**Computed density and volume per atom, crystals that contain germanium**

The table below lists the density and volume per atom of 14 crystals that contain germanium, which we calculate with PW91 in SIESTA 5.4.2. The mean atomic mass is not a calculated result. It follows from the formula.

```
crystal     structure  density (g/cm³)  mean atomic mass (u)  volume per atom (Å³)
CoGe            P2_13             8.66                 65.78                 12.61
SiGe5Sn2          R3m             4.84                 78.58                 26.98
Co3NiSi3Ge         Pm             6.58                 49.05                 12.37
SiGe6Sn5         P31m             5.08                 88.12                 28.83
ZrGeN2          P-6m2             6.08                 47.97                 13.11
SiGe5Sn6           Cm             5.05                 91.96                 30.22
Ge5C7            P3m1             5.22                 37.27                 11.86
Zr4Si5Ge3          Cm             5.67                 60.27                 17.64
Ni5Ge3           C2/c             8.36                 63.92                 12.69
Zr2SiGeO8         I-4             5.45                 34.26                 10.45
GeSe4C             Cc             3.99                 66.75                 27.79
Hf2SiGe          Pmmm            10.22                114.42                 18.58
Zr2SiGe          Pmmm             6.18                 70.79                 19.02
SiGe            P-3m1             3.73                 50.36                 22.40
```

The volume per atom ranges from 10.45 Å³ for Zr2SiGeO8 to 30.22 Å³ for SiGe5Sn6. As a rule, where the mean atomic mass is higher, the volume per atom is larger too. Compare Hf2SiGe with GeSe4C: Hf2SiGe has the higher mean atomic mass, 114.42 u against 66.75 u, while its volume per atom of 18.58 Å³ is smaller than the 27.79 Å³ of GeSe4C. On average, the volume per atom comes to 28.68 Å³ for the 3 crystals that contain tin and to 16.23 Å³ for the rest. With 65.78 u and 66.75 u, CoGe and GeSe4C hardly differ in mean atomic mass. Their volumes per atom, 12.61 Å³ and 27.79 Å³, differ clearly.

Volumes from PW91 tend to come out slightly larger than measured ones, which makes the densities slightly too low.